**Computed effective electron mass and minimum direct gap across crystals of space group R3m that contain nitrogen**

So far, 7 crystals of space group R3m that contain nitrogen have been calculated with rSCAN in VASP 6.6.1, and their effective electron mass and minimum direct gap are listed in the table. These results rest on structures relaxed earlier with PBE.

```
crystal	electron mass (mₑ)	minimum direct gap (eV)
ScBN2	1.402	2.951
AlBN2	0.423	4.562
YSc2In2N5	0.416	1.577
B2PN	0.402	1.536
Si4GePbN8	0.329	1.419
Si4GeSnN8	0.301	2.705
InBN2	0.174	1.048
```

At 1.402 mₑ, the effective electron mass of ScBN2 is the largest in the set, while InBN2 comes lowest with 0.174 mₑ. Looking across the table, minimum direct gap and effective electron mass tend to rise together, although the trend is not strict. The trend does not hold for Si4GeSnN8 and B2PN. Although Si4GeSnN8 has the larger minimum direct gap (2.705 eV against 1.536 eV), its effective electron mass is smaller: 0.301 mₑ against 0.402 mₑ.

These calculations leave open whether all the crystals can be made, and some are known only on paper.